Table of volume per atom, formation energy and density for crystals that contain oxygen

The table covers 8 crystals that contain oxygen. Their volume per atom, formation energy and density were obtained from calculations with SevenNet-l3i5 in SevenNet.

| crystal | structure | volume per atom (Å³) | formation energy (eV/atom) | density (g/cm³) |
|---|---|---|---|---|
| YNbO4 | C2/c | 12.802 | -3.0914 | 5.31 |
| MgBe3O4 | Cm | 8.215 | -2.5933 | 2.91 |
| Ca2NbSnO6 | P4/mmm | 13.477 | -2.3461 | 4.78 |
| ScAlCu2O4 | C2/m | 11.644 | -2.1788 | 4.69 |
| Ca2AuO3 | C2/m | 14.403 | -1.9356 | 6.25 |
| Mg2Ge3Sn3O8 | Pm | 15.012 | -1.4542 | 5.19 |
| BaHgSeO | Pm | 25.421 | -1.2762 | 7.07 |
| CuSO4 | F-43m | 20.594 | -0.9507 | 2.14 |

The volume per atom ranges from 8.215 Å³ for MgBe3O4 to 25.421 Å³ for BaHgSeO. Across the table, formation energy and volume per atom largely rise together. The trend does not hold for MgBe3O4 compared with YNbO4. With a formation energy of -2.5933 eV/atom against -3.0914 eV/atom, MgBe3O4 still has the smaller volume per atom, 8.215 Å³ against 12.802 Å³.